Formation energy, band gap, effective hole mass and mean nearest-neighbour distance in crystals that contain sulfur

The following table gives formation energy, band gap, effective hole mass and mean nearest-neighbour distance for 9 crystals that contain sulfur. Each value is a calculated one. The method is PBEsol, and the program is GPAW.

| crystal | structure | formation energy (eV/atom) | band gap (eV) | hole mass (mₑ) | mean nearest-neighbour distance (Å) |
|---|---|---|---|---|---|
| SrS2 | I4/mmm | -1.34 | 1.419 | 0.815 | 2.44 |
| Rb2Li2SeS | Pmm2 | -1.21 | 2.544 | 1.026 | 2.80 |
| Al2S3 | Cc | -1.06 | 2.761 | 1.383 | 2.23 |
| CdZnS2 | R3m | -0.71 | 1.260 | 0.331 | 2.37 |
| ZrZn2Cu4GeS8 | Amm2 | -0.65 | 0.516 | 0.429 | 2.29 |
| FeSeS | P2/m | -0.55 | 0.436 | 0.708 | 2.26 |
| In2HgS4 | I-4 | -0.49 | 1.069 | 0.324 | 2.48 |
| Cd10Te8SeS | Pm | -0.40 | 0.312 | 0.125 | 2.73 |
| GeSnS4 | I-4 | -0.34 | 1.968 | 0.549 | 2.26 |

There is an inverse trend between the formation energy and the effective hole mass. Crystals with a higher formation energy mostly show a smaller effective hole mass. Al2S3 and SrS2 break the pattern. The formation energy is -1.06 eV/atom for Al2S3 and -1.34 eV/atom for SrS2. The effective hole mass is 1.383 mₑ for Al2S3 and 0.815 mₑ for SrS2, so that of Al2S3 is larger. FeSeS and CdZnS2 also break the trend. FeSeS has the higher formation energy, -0.55 eV/atom compared with -0.71 eV/atom. But its effective hole mass, 0.708 mₑ, is larger than the 0.331 mₑ of CdZnS2. In this table, the formation energy of GeSnS4 is the highest, at -0.34 eV/atom. That of SrS2 is the lowest, at -1.34 eV/atom.